Take 14 crystals of space group R-3m. Their entropy at 298 K, elastic constant C13 and elastic constant C33, as listed below, were obtained from PBEsol calculations in VASP 6.6.1.

```
crystal    entropy at 298 K (J/(K·mol of atoms))  C13 (GPa)  C33 (GPa)
K4CdBi2                                       53          6      27.59
Ba2PCl                                        43         21      38.30
NaSbTe2                                       47         20      40.75
Ca2AsI                                        40         19      51.76
LiBiSe2                                       41         25      60.75
KBiS2                                         38         27      64.72
Ba2CuBrO2                                     36         32      66.97
Ba2NCl                                        41         32      83.29
InTlS2                                        41         38      83.72
LaCuO2                                        28         80     205.51
NaTiO2                                        20         60     240.37
LiAlO2                                        12         32     258.71
InCuO2                                        24        109     336.72
AlCuO2                                        16         94     581.11
```

In the table, K4CdBi2 has the highest entropy at 298 K. That value is 53 J/(K·mol of atoms). At the other end sits LiAlO2, with 12 J/(K·mol of atoms). Now compare the elastic constant C33 with the entropy at 298 K. Crystals whose elastic constant C33 is higher mostly have a lower entropy at 298 K. This is a tendency, not a strict rule. InTlS2 and KBiS2 break the pattern. The elastic constant C33 of InTlS2 is higher: 83.72 GPa against 64.72 GPa. But its entropy at 298 K is higher: 41 J/(K·mol of atoms) against 38 J/(K·mol of atoms). Ba2NCl and Ca2AsI are another case. Compare the elastic constant C33 first: 83.29 GPa for Ba2NCl and 51.76 GPa for Ca2AsI. So Ba2NCl has the higher elastic constant C33. Now the entropy at 298 K: 41 J/(K·mol of atoms) for Ba2NCl and 40 J/(K·mol of atoms) for Ca2AsI. So the entropy at 298 K of Ba2NCl is higher, which goes against the tendency. Look at the 6 crystals that contain oxygen. On average their entropy at 298 K is 23 J/(K·mol of atoms). For the rest it is 43 J/(K·mol of atoms).